A table of volume per atom and density for crystals of space group C2

Listed in the table are the volume per atom and density of 14 crystals of space group C2, computed with PET-OMat-S using the UPET code. Unlike the other columns, the mean atomic mass needs no calculation of this kind, since it is fixed by the formula.

| crystal | mean atomic mass (u) | volume per atom (Å³) | density (g/cm³) |
|---|---|---|---|
| Si11Sn | 35.64 | 21.4 | 2.76 |
| Al2Cu2SbPCl2 | 50.59 | 25.8 | 3.26 |
| Si6GeC5 | 25.10 | 12.2 | 3.40 |
| ZrSnSe2S2 | 72.00 | 33.4 | 3.58 |
| Li4VAsO6 | 20.80 | 9.0 | 3.84 |
| CoCu2SnS4 | 54.12 | 19.8 | 4.55 |
| Zn5Te2S3 | 67.83 | 23.6 | 4.78 |
| Ga4In4Sb3As3P2 | 86.89 | 28.1 | 5.13 |
| Ti5NbC2N2 | 38.43 | 11.9 | 5.38 |
| Al3In5Te8 | 104.74 | 32.3 | 5.38 |
| CoCu2SnSe4 | 77.58 | 23.2 | 5.55 |
| CdAg2SnTe2Se2 | 107.50 | 31.9 | 5.60 |
| CoCu2SnTe4 | 101.89 | 28.2 | 6.00 |
| TiTa2Si3Ge3 | 79.10 | 15.4 | 8.52 |

The volume per atom ranges from 9.0 Å³ for Li4VAsO6 up to 33.4 Å³ for ZrSnSe2S2. The mean atomic mass follows the volume per atom fairly well here. In most pairs of crystals, the one with the larger volume per atom also has the higher mean atomic mass. Al2Cu2SbPCl2 and TiTa2Si3Ge3 are an example that does not fit. Although the volume per atom of Al2Cu2SbPCl2 is larger (25.8 Å³, versus 15.4 Å³ for TiTa2Si3Ge3), its mean atomic mass is lower (50.59 u, versus 79.10 u). For CoCu2SnS4 19.8 Å³, CoCu2SnSe4 23.2 Å³, CoCu2SnTe4 28.2 Å³, where one element is replaced by the next one down the same group, the volume per atom goes up at each step.